Each row is one of 15 point defects in crystals that contain sulfur. The columns give the maximum shift of a host atom, outward shift of the neighbours and defect formation energy. These are calculated values (PET-OMAD-S, UPET 0.3.1).

| crystal | crystal structure | defect | max. shift of a host atom (Å) | mean outward shift of neighbours (Å) | defect formation energy (eV) |
|---|---|---|---|---|---|
| ZnHgS2 | P3m1 | Zn-on-Hg antisite, cell of 36 atoms | 0.2 | -0.171 | -1.37 |
| Cd2SeS | R3m | S-on-Se antisite, cell of 28 atoms | 0.1 | -0.089 | -0.15 |
| Pb6SeS5 | P-3m1 | Se-on-S antisite (site 2 of 3), cell of 36 atoms | 0.1 | 0.064 | 0.07 |
| Re3As2S3 | P-62m | As-on-Re antisite, cell of 24 atoms | 0.2 | 0.084 | 0.09 |
| Zn3SeS2 | C222_1 | Se-on-S antisite (site 2 of 2), cell of 24 atoms | 0.1 | 0.083 | 0.34 |
| Bi2Sb2Te5S | P1 | Sb-on-Te antisite (site 1 of 5), cell of 30 atoms | 0.1 | -0.096 | 0.43 |
| Pt3Se4S2 | C2/m | Pt-on-S antisite, cell of 27 atoms | 0.3 | -0.043 | 0.55 |
| Pd3Bi2S2 | R-3m | Bi-on-S antisite, cell of 28 atoms | 0.5 | 0.137 | 0.75 |
| TiSn3S8 | R-3m | S vacancy (next to 3 Sn), cell of 23 atoms | 0.4 | 0.061 | 1.29 |
| Pb7SeS6 | C2/m | Pb vacancy (site 4 of 4), cell of 27 atoms | 0.2 | 0.132 | 1.85 |
| Hg2SeS | P-4m2 | Hg vacancy, cell of 31 atoms | 0.4 | -0.246 | 2.06 |
| Pb4TeSeS2 | P2/m | S vacancy (site 2 of 2), cell of 31 atoms | 0.1 | -0.055 | 2.14 |
| ZnS | wurtzite | S vacancy, cell of 35 atoms | 0.5 | -0.282 | 3.67 |
| MgZn3S4 | P3m1 | S vacancy (site 3 of 4), +1% biaxial strain in the (0001) plane, cell of 31 atoms | 0.5 | -0.172 | 3.84 |
| Zn6TeSeS4 | P3m1 | S vacancy (site 1 of 4), cell of 35 atoms | 0.6 | -0.350 | 3.88 |

- Of all crystals in the table, the S vacancy in Zn6TeSeS4 has the highest defect formation energy (3.88 eV). The Zn-on-Hg antisite in ZnHgS2 has the lowest defect formation energy (-1.37 eV).
- Compare the defect formation energy and maximum shift of a host atom columns. Mostly, where the defect formation energy is higher, the maximum shift of a host atom is larger too.
- Compare the S vacancy in Pb4TeSeS2 (defect formation energy 2.14 eV, maximum shift of a host atom 0.1 Å) with the Pt-on-S antisite in Pt3Se4S2 (defect formation energy 0.55 eV, maximum shift of a host atom 0.3 Å). The S vacancy in Pb4TeSeS2 has the higher defect formation energy, yet the smaller maximum shift of a host atom.